Computed mean nearest-neighbour distance, minimum direct gap and density across crystals of space group Imm2

Below are the calculated mean nearest-neighbour distance, minimum direct gap and density of 7 crystals of space group Imm2. All values were obtained with WC in GPAW.

| crystal | mean nearest-neighbour distance (Å) | minimum direct gap (eV) | density (g/cm³) |
|---|---|---|---|
| AlB2N3 | 1.6137 | 3.15 | 3.46 |
| SiC | 1.7421 | 1.51 | 2.95 |
| Al4GaP5 | 2.3686 | 1.50 | 2.69 |
| B3SbAs2 | 2.0936 | 1.33 | 5.64 |
| B3SbP2 | 1.9944 | 0.76 | 4.48 |
| GaIn2AsP2 | 2.4861 | 0.31 | 4.93 |
| ZnCdHgTe3 | 2.7229 | 0.25 | 6.59 |

In most cases, a larger mean nearest-neighbour distance goes with a smaller minimum direct gap. Al4GaP5 and B3SbP2 run against this tendency: Al4GaP5 has the larger mean nearest-neighbour distance (2.3686 Å against 1.9944 Å), yet its minimum direct gap is larger (1.50 eV against 0.76 eV).